Selected crystals that contain arsenic: calculated estimated Vickers hardness, Poisson's ratio, density and longitudinal speed of sound

This table contains calculated estimated Vickers hardness, Poisson's ratio, density and longitudinal speed of sound for 12 crystals that contain arsenic. Method: PET-OMat-S. Code: UPET 0.3.1.

```json
[
  {"crystal": "In4SbAsP2 (Amm2)", "estimated Vickers hardness (GPa)": 3.9, "Poisson's ratio": 0.2725, "density (g/cm³)": 5.024, "longitudinal speed of sound (km/s)": 4.0},
  {"crystal": "Al3Ga3SbAs5 (P3m1)", "estimated Vickers hardness (GPa)": 5.7, "Poisson's ratio": 0.2414, "density (g/cm³)": 4.399, "longitudinal speed of sound (km/s)": 5.0},
  {"crystal": "Al3SbAs2 (Imm2)", "estimated Vickers hardness (GPa)": 5.4, "Poisson's ratio": 0.2536, "density (g/cm³)": 3.809, "longitudinal speed of sound (km/s)": 5.3},
  {"crystal": "Ga4SbAsP2 (R3m)", "estimated Vickers hardness (GPa)": 5.5, "Poisson's ratio": 0.2436, "density (g/cm³)": 4.694, "longitudinal speed of sound (km/s)": 4.8},
  {"crystal": "Al3Ga3As2N4 (Pmm2)", "estimated Vickers hardness (GPa)": 8.8, "Poisson's ratio": 0.2872, "density (g/cm³)": 4.726, "longitudinal speed of sound (km/s)": 6.4},
  {"crystal": "Al4Ga4AsN7 (Cm)", "estimated Vickers hardness (GPa)": 13.0, "Poisson's ratio": 0.2559, "density (g/cm³)": 4.689, "longitudinal speed of sound (km/s)": 7.5},
  {"crystal": "Al4As3N (Pmm2)", "estimated Vickers hardness (GPa)": 6.8, "Poisson's ratio": 0.2606, "density (g/cm³)": 3.696, "longitudinal speed of sound (km/s)": 6.1},
  {"crystal": "Al6Sb3As2P (Pmm2)", "estimated Vickers hardness (GPa)": 5.0, "Poisson's ratio": 0.2595, "density (g/cm³)": 3.745, "longitudinal speed of sound (km/s)": 5.2},
  {"crystal": "AlGa3InAs5 (R3m)", "estimated Vickers hardness (GPa)": 5.2, "Poisson's ratio": 0.2528, "density (g/cm³)": 4.840, "longitudinal speed of sound (km/s)": 4.6},
  {"crystal": "Al6GaSb2As5 (R3m)", "estimated Vickers hardness (GPa)": 5.3, "Poisson's ratio": 0.2509, "density (g/cm³)": 3.965, "longitudinal speed of sound (km/s)": 5.2},
  {"crystal": "AlGa5As6 (R3)", "estimated Vickers hardness (GPa)": 5.8, "Poisson's ratio": 0.2360, "density (g/cm³)": 4.804, "longitudinal speed of sound (km/s)": 4.8},
  {"crystal": "In3AsP2 (C222_1)", "estimated Vickers hardness (GPa)": 4.5, "Poisson's ratio": 0.2673, "density (g/cm³)": 4.850, "longitudinal speed of sound (km/s)": 4.4}
]
```

A higher longitudinal speed of sound mostly goes with a lower density in these crystals. An exception is Al4Ga4AsN7: its longitudinal speed of sound is higher than that of Al6Sb3As2P (7.5 km/s against 5.2 km/s), yet its density is higher (4.689 g/cm³ against 3.745 g/cm³).

Another exception concerns Al3Ga3As2N4 and Al6GaSb2As5. Although Al3Ga3As2N4 has a higher longitudinal speed of sound than Al6GaSb2As5 (6.4 km/s against 5.2 km/s), its density is higher: 4.726 g/cm³ against 3.965 g/cm³. In4SbAsP2 has the highest density in the table, 5.024 g/cm³. The lowest is that of Al4As3N, 3.696 g/cm³. Averaged over the 3 crystals that contain indium, the density is 4.905 g/cm³. The average over the others is 4.281 g/cm³.